Crystals of space group Pmm2: volume per atom, formation energy and density

For 15 crystals of space group Pmm2, the volume per atom, formation energy and density below were calculated with SevenNet-0 using SevenNet. The mean atomic mass is taken from the formula, not from any calculation.

```json
[
  {"crystal": "Ca2TaBiO6", "mean atomic mass (u)": 56.6, "volume per atom (Å³)": 16.795, "formation energy (eV/atom)": -2.45, "density (g/cm³)": 5.6},
  {"crystal": "Sr2ZrTiO6", "mean atomic mass (u)": 41.0, "volume per atom (Å³)": 13.836, "formation energy (eV/atom)": -3.19, "density (g/cm³)": 4.9},
  {"crystal": "ScNbPb2O6", "mean atomic mass (u)": 64.8, "volume per atom (Å³)": 14.724, "formation energy (eV/atom)": -2.29, "density (g/cm³)": 7.3},
  {"crystal": "ZrHf2TiO8", "mean atomic mass (u)": 52.0, "volume per atom (Å³)": 11.090, "formation energy (eV/atom)": -3.31, "density (g/cm³)": 7.8},
  {"crystal": "Ba2TaBiO6", "mean atomic mass (u)": 76.1, "volume per atom (Å³)": 18.253, "formation energy (eV/atom)": -2.50, "density (g/cm³)": 6.9},
  {"crystal": "AlInSbAs", "mean atomic mass (u)": 84.6, "volume per atom (Å³)": 29.643, "formation energy (eV/atom)": -0.25, "density (g/cm³)": 4.7},
  {"crystal": "In4CoNi5AgPd", "mean atomic mass (u)": 85.5, "volume per atom (Å³)": 16.676, "formation energy (eV/atom)": 0.00, "density (g/cm³)": 8.5},
  {"crystal": "ZrHfPb2O6", "mean atomic mass (u)": 78.0, "volume per atom (Å³)": 14.886, "formation energy (eV/atom)": -2.53, "density (g/cm³)": 8.7},
  {"crystal": "VW2MoC4", "mean atomic mass (u)": 70.3, "volume per atom (Å³)": 10.212, "formation energy (eV/atom)": -0.18, "density (g/cm³)": 11.4},
  {"crystal": "CsLaAl2Ge2", "mean atomic mass (u)": 78.5, "volume per atom (Å³)": 27.284, "formation energy (eV/atom)": -0.28, "density (g/cm³)": 4.8},
  {"crystal": "ZrHf2TaO8", "mean atomic mass (u)": 63.1, "volume per atom (Å³)": 11.232, "formation energy (eV/atom)": -3.20, "density (g/cm³)": 9.3},
  {"crystal": "In4Co5NiAgPd", "mean atomic mass (u)": 85.6, "volume per atom (Å³)": 16.894, "formation energy (eV/atom)": 0.15, "density (g/cm³)": 8.4},
  {"crystal": "TaWCN", "mean atomic mass (u)": 97.7, "volume per atom (Å³)": 11.046, "formation energy (eV/atom)": -0.31, "density (g/cm³)": 14.7},
  {"crystal": "Sr2TaBiO6", "mean atomic mass (u)": 66.1, "volume per atom (Å³)": 17.459, "formation energy (eV/atom)": -2.48, "density (g/cm³)": 6.3},
  {"crystal": "Ta2Se5", "mean atomic mass (u)": 108.1, "volume per atom (Å³)": 26.683, "formation energy (eV/atom)": -0.44, "density (g/cm³)": 6.7}
]
```

The volume per atom is largest for AlInSbAs and smallest for VW2MoC4, at 29.643 Å³ and 10.212 Å³. Volume per atom and density tend to run opposite ways: a larger volume per atom mostly means a lower density. In4Co5NiAgPd is an exception: its volume per atom is larger than that of Sr2ZrTiO6 (16.894 Å³ against 13.836 Å³), yet its density is higher (8.4 g/cm³ against 4.9 g/cm³). Density is mean atomic mass over volume per atom. For In4Co5NiAgPd the mean atomic mass is 85.6 u, for Sr2ZrTiO6 only 41.0 u, so In4Co5NiAgPd is denser despite the larger volume per atom. The same reversal holds for Ba2TaBiO6 relative to Ca2TaBiO6: a larger volume per atom (18.253 Å³ against 16.795 Å³) together with a higher density (6.9 g/cm³ against 5.6 g/cm³). Heavier atoms make Ba2TaBiO6 the denser crystal: its mean atomic mass is 76.1 u, compared with 56.6 u for Ca2TaBiO6. This more than offsets its larger volume per atom. For ZrHf2TiO8 the volume per atom is 11.090 Å³ and the density is 7.8 g/cm³. For TaWCN they are 11.046 Å³ and 14.7 g/cm³, so only the density differs clearly. Mean volume per atom: 12.761 Å³ for the 4 crystals that contain zirconium, 18.697 Å³ for the rest.

Calculations of this kind do not show whether all of these crystals can be made. Some exist only on paper.